Formation energy, density and Young's modulus of crystals that contain lead

Computed with PET-OMAD-S (UPET 0.3.1): formation energy, density and Young's modulus for 8 crystals that contain lead.

| crystal | formation energy (eV/atom) | density (g/cm³) | Young's modulus (GPa) |
|---|---|---|---|
| LaPd2Pb (P4/mmm) | −0.58 | 10.680 | 40.40 |
| Mg2ZnPbTe4 (Cm) | −0.51 | 5.340 | 24.36 |
| ZnPb4TeSe4 (P3m1) | −0.48 | 7.675 | 48.31 |
| MgSn2PbTe4 (Imma) | −0.42 | 6.656 | 58.01 |
| SrPb2 (CdI2 type) | −0.39 | 8.222 | 31.78 |
| Y6GaPbB2 (P4/mmm) | −0.36 | 5.688 | 107.95 |
| LiAuRh2Pb8 (P422) | −0.09 | 12.503 | 54.40 |
| Si3Ge5Pb2 (Imm2) | 0.16 | 5.776 | 73.69 |

The Young's modulus and the formation energy tend to move together: higher Young's modulus, higher formation energy. Compare ZnPb4TeSe4 and SrPb2: the Young's modulus of ZnPb4TeSe4 is higher (48.31 GPa against 31.78 GPa), while its formation energy is lower (−0.48 eV/atom against −0.39 eV/atom). Y6GaPbB2 has the highest Young's modulus (107.95 GPa), Mg2ZnPbTe4 the lowest (24.36 GPa).